**Calculated mean nearest-neighbour distances for crystals that contain zirconium**

For 13 crystals that contain zirconium the table gives mean nearest-neighbour distances. The numbers were calculated with PBEsol, run in GPAW. The formula alone gives the mean atomic mass. It does not depend on the calculations.

\begin{tabular}{lrrr}
\hline
crystal & structure & mean atomic mass (u) & mean nearest-neighbour distance (Å) \\
\hline
BaZrTe3 & P6\_3/mmc & 122.27 & 3.0614 \\
BaZrS3 & P6\_3/mmc & 64.95 & 2.7093 \\
ZrAs & P6\_3/mmc & 83.07 & 2.6768 \\
ZrGe2 & Cmcm & 78.83 & 2.6751 \\
ZrMoSi4 & P2 & 49.92 & 2.5620 \\
Zr4Co7Ge6 & Im-3m & 71.37 & 2.4932 \\
ZrTaN2 & P-6m2 & 75.05 & 2.2115 \\
ZrN & P6\_3/mmc & 52.62 & 2.1591 \\
ZrTi2N3 & C2/m & 38.16 & 2.1191 \\
ZrW5N6 & C2/m & 91.21 & 2.0818 \\
Li2ZrMoO6 & R3 & 29.70 & 1.9341 \\
Zr3Ge3N8 & R3 & 43.12 & 1.9061 \\
ZrSiO4 & P2 & 30.55 & 1.7181 \\
\hline
\end{tabular}

Looking at mean nearest-neighbour distance, the range runs from 1.7181 Å for ZrSiO4 up to 3.0614 Å for BaZrTe3. A higher mean atomic mass usually comes with a larger mean nearest-neighbour distance here, with some exceptions. The trend fails for ZrW5N6 and BaZrS3. ZrW5N6 leads in mean atomic mass, 91.21 u to 64.95 u, and yet its mean nearest-neighbour distance of 2.0818 Å is smaller than the 2.7093 Å of BaZrS3.